## Crystals of space group P3m1 and their band gap and lattice parameter a

Calculations with r2SCAN+D3(BJ), run in GPAW 26.7.0, provide the band gap and lattice parameter a of the 6 crystals of space group P3m1 listed below.

| crystal | band gap (eV) | a (Å) |
|---|---|---|
| MgCdSe2 | 1.949 | 4.255 |
| HfTiTe2Se2 | 0.000 | 3.758 |
| NbSnSe2S2 | 0.000 | 3.531 |
| Ge4TeSe4S3 | 0.000 | 3.530 |
| TiSeS | 0.000 | 3.466 |
| GeTeSe | 0.000 | 3.682 |

As a rule, those crystals whose lattice parameter a is larger also have a band gap that is larger. Among the crystals in the table, MgCdSe2 has the largest lattice parameter a, at 4.255 Å, while TiSeS has the smallest, at 3.466 Å.